## Crystals of space group P-3m1: minimum direct gaps

The rows hold 14 crystals of space group P-3m1. Their minimum direct gaps are calculated values, obtained with HSE06+D3(BJ) in VASP. r2SCAN+D3(BJ) was used for the relaxation that preceded these calculations. Mean atomic mass comes from the formula alone, not from the calculations.

| crystal | mean atomic mass (u) | minimum direct gap (eV) |
|---|---|---|
| BeSe | 44 | 5.17 |
| BSe | 45 | 4.00 |
| BTe | 69 | 3.37 |
| BeTe | 68 | 3.37 |
| HfSnS4 | 71 | 2.56 |
| ZrHfS4 | 66 | 2.42 |
| Al2TeSe | 65 | 2.19 |
| Mg2In2Te2Se3 | 86 | 2.19 |
| HfPtS4 | 84 | 2.14 |
| Ga2TeSe | 87 | 1.32 |
| GeSn3Se8 | 88 | 1.11 |
| HfSn3Se8 | 97 | 0.96 |
| In2TeSe | 109 | 0.92 |
| ZrSn3Se8 | 90 | 0.89 |

The minimum direct gap of BeSe is the largest here, at 5.17 eV. That of ZrSn3Se8 is the smallest, at 0.89 eV. Where the minimum direct gap is larger, the mean atomic mass is mostly lower. BTe breaks the tendency. With 3.37 eV, its minimum direct gap is larger than the 2.19 eV of Al2TeSe. Its mean atomic mass of 69 u is higher than the 65 u of Al2TeSe. Replacing one element by the next in its group gives Al2TeSe 2.19 eV, Ga2TeSe 1.32 eV, In2TeSe 0.92 eV. The minimum direct gap decreases each time. The crystals that contain tin, 4 of them, have a mean minimum direct gap of 1.38 eV. For those that do not, it is 2.71 eV.